**Calculated Young's modulus and mean nearest-neighbour distance for crystals of space group Cm that contain nitrogen**

The table lists the Young's modulus and mean nearest-neighbour distance of 21 crystals of space group Cm that contain nitrogen, calculated with PET-OMat-S in UPET.

```
crystal       Young's modulus (GPa)  mean nearest-neighbour distance (Å)
Nb4C4N                        361.5                               2.1677
ZrTi3CrN5                     348.3                               2.0745
B2PN                          341.5                               1.6671
SiGeSnN4                      330.5                               1.9443
B5P4N                         322.5                               1.8206
Sc3Al2InN6                    314.9                               2.1473
Y3Sc4N7                       309.6                               2.2792
ZrTi7N4                       286.3                               2.0922
YSc2AlN4                      277.1                               2.1538
Y3Sc2InN6                     264.8                               2.3266
Hf5P2CN2                      258.7                               2.2961
Al2Ga3InN6                    251.6                               1.9392
Ti2InCN2                      246.6                               2.1389
Al2GaIn3N6                    199.1                               1.9768
YGa5N6                        182.5                               1.9842
ScAl2GaIn2N6                  180.5                               1.9857
Sc2AlGaIn2N6                  164.1                               2.0047
Al5GaP5N                      126.3                               2.2337
Ga5AsP3N                      126.2                               2.2372
AlGa2As2N                     124.6                               2.1330
YInB2N4                        97.3                               1.6819
```

In this set of crystals, Young's modulus and mean nearest-neighbour distance appear to be unrelated. No crystal in the table exceeds the mean nearest-neighbour distance of Y3Sc2InN6, which is 2.3266 Å, and none falls below that of B2PN, which is 1.6671 Å.

These calculations say nothing about whether each crystal can be made. Some of the crystals exist only on paper.